### Calculated Young's modulus and density of states near the Fermi level of crystals that contain lithium

The table lists the Young's modulus and density of states near the Fermi level of 10 crystals that contain lithium. All values were calculated with LDA in Quantum ESPRESSO.

| crystal | structure | Young's modulus (GPa) | DOS within 0.2 eV of the Fermi level (states/eV per atom) |
|---|---|---|---|
| Li2Y | cubic Laves | 23.75 | 0.87 |
| Li3Mg | Fm-3m | 19.20 | 0.53 |
| Li3Cd | Fm-3m | 27.97 | 0.44 |
| LiMg | CsCl type | 45.57 | 0.41 |
| LiAl2Ru | Heusler | 173.42 | 0.37 |
| LiIn2Rh | Heusler | 119.55 | 0.35 |
| LiIn2Ir | Heusler | 121.62 | 0.35 |
| Li3Au | Fm-3m | 31.87 | 0.33 |
| LiAg2Ge | Heusler | 77.76 | 0.24 |
| LiCu2Ge | Heusler | 129.77 | 0.22 |

The Young's modulus ranges from 19.20 GPa for Li3Mg to 173.42 GPa for LiAl2Ru. As a tendency, the Young's modulus is lower in crystals whose density of states near the Fermi level is higher. This does not hold for every pair. LiAl2Ru does not fit the pattern when set beside LiAg2Ge. Its density of states near the Fermi level is higher (0.37 states/eV per atom against 0.24 states/eV per atom). Its Young's modulus is higher (173.42 GPa against 77.76 GPa).